## Overview of the calculated Young's modulus, lattice parameter b and bulk modulus of crystals of space group Pm that contain carbon

For 11 crystals of space group Pm that contain carbon, the Young's modulus, lattice parameter b and bulk modulus were calculated with PET-OMAD-S using UPET, and the results are given in the table.

\begin{tabular}{lrrr}
\hline
crystal & Young's modulus (GPa) & b (Å) & bulk modulus (GPa) \\
\hline
Ta2WCN2 & 424.83 & 2.8708 & 308.82 \\
Ta2NbCN2 & 402.66 & 2.9081 & 282.83 \\
TiNb2CN2 & 330.80 & 2.8618 & 248.08 \\
TaNbC2 & 312.92 & 2.9493 & 265.56 \\
Zr2HfIn3C6 & 210.28 & 3.3736 & 173.37 \\
Si7C & 148.90 & 3.6039 & 101.74 \\
Si12GeC3 & 134.81 & 3.5150 & 103.60 \\
Hf3Si5Ge4C4 & 128.81 & 3.1580 & 119.93 \\
Si10GeSn4C & 95.75 & 3.9413 & 75.38 \\
Si5Ge4SnC2 & 92.87 & 3.0582 & 74.78 \\
Si3SnPbC3 & 78.36 & 3.2064 & 91.72 \\
\hline
\end{tabular}

An inverse relation between bulk modulus and lattice parameter b is seen: the crystals with a higher bulk modulus mostly show a smaller lattice parameter b. Counter to the trend, Si12GeC3 shows a lattice parameter b of 3.5150 Å, which is larger than the 3.0582 Å found for Si5Ge4SnC2, even though Si12GeC3 has the higher bulk modulus (103.60 GPa against 74.78 GPa). Despite almost equal bulk moduli, 75.38 GPa for Si10GeSn4C and 74.78 GPa for Si5Ge4SnC2, the two differ markedly in lattice parameter b: 3.9413 Å against 3.0582 Å.